## Crystals of space group P31c: band gap, density, formation energy and lattice parameter a

Unnamed-code calculations with r2SCAN supplied the band gap, density, formation energy and lattice parameter a of the 7 crystals of space group P31c tabulated below.

| crystal | band gap (eV) | density (g/cm³) | formation energy (eV/atom) | a (Å) |
|---|---|---|---|---|
| Ge3As4 | 0.31 | 4.90 | 0.115 | 10.3849 |
| Ge3N4 | 2.77 | 5.24 | -0.163 | 8.2144 |
| AlGa2In3As3P3 | 0.63 | 4.73 | -0.403 | 7.0496 |
| Sn3N4 | 0.70 | 5.78 | 0.214 | 9.1091 |
| Ge3P4 | 0.63 | 3.68 | 0.149 | 9.9383 |
| Si3N4 | 5.34 | 3.19 | -1.279 | 7.7523 |
| Ge3Sb4 | 0.00 | 5.30 | 0.220 | 11.2727 |

A larger lattice parameter a goes, on the whole, with a higher formation energy. Against the trend, Ge3As4 combines a larger lattice parameter a than Sn3N4 (10.3849 Å versus 9.1091 Å) with a lower formation energy (0.115 eV/atom versus 0.214 eV/atom). The 4 crystals that contain germanium have a mean lattice parameter a of 9.9526 Å. The others average 7.9703 Å. Of the crystals listed, Ge3Sb4 has the largest lattice parameter a, 11.2727 Å, and AlGa2In3As3P3 the smallest, 7.0496 Å.